We calculated density and mean nearest-neighbour distance for 14 crystals of space group P-3m1. The method was EAM and the program was LAMMPS 22 Jul 2025. The results are collected in the table below. Unlike the other columns, the mean atomic mass was not computed. It is simply read off from the formula.

| crystal | mean atomic mass (u) | density (g/cm³) | mean nearest-neighbour distance (Å) |
|---|---|---|---|
| ZrTi | 70 | 5.6 | 2.9821 |
| TiTa | 114 | 10.7 | 2.9012 |
| Fe3Co2Pd | 65 | 9.1 | 2.4664 |
| TiTa2Co9 | 78 | 10.4 | 2.5789 |
| Fe3Co2Ni | 57 | 8.3 | 2.4544 |
| AlNi2 | 48 | 7.4 | 2.3751 |
| Co3Ni2Cu | 60 | 8.9 | 2.4992 |
| Ag3Au | 130 | 12.7 | 2.8706 |
| FeMo2 | 83 | 9.5 | 2.6355 |
| Fe8Ni3Pt | 68 | 9.7 | 2.5252 |
| Fe3Co2Pt | 80 | 11.6 | 2.4397 |
| Co2NiCu3 | 61 | 8.9 | 2.5076 |
| AgAu2 | 167 | 16.5 | 2.8514 |
| AlAg | 67 | 6.6 | 2.8572 |

On the whole, a larger mean nearest-neighbour distance goes with a higher mean atomic mass in this table. A few crystals may not follow this. ZrTi and AgAu2 go against this tendency. ZrTi has the larger mean nearest-neighbour distance of the two (2.9821 Å and 2.8514 Å), but its mean atomic mass of 70 u is lower than that of AgAu2, which is 167 u.

AgAu2 has a mean nearest-neighbour distance of 2.8514 Å and AlAg one of 2.8572 Å, so the two are nearly equal in this respect. Their mean atomic mass tells a different story: 167 u for AgAu2, 67 u for AlAg. The largest mean nearest-neighbour distance in this set belongs to ZrTi, and the smallest mean nearest-neighbour distance belongs to AlNi2. Their values are 2.9821 Å and 2.3751 Å.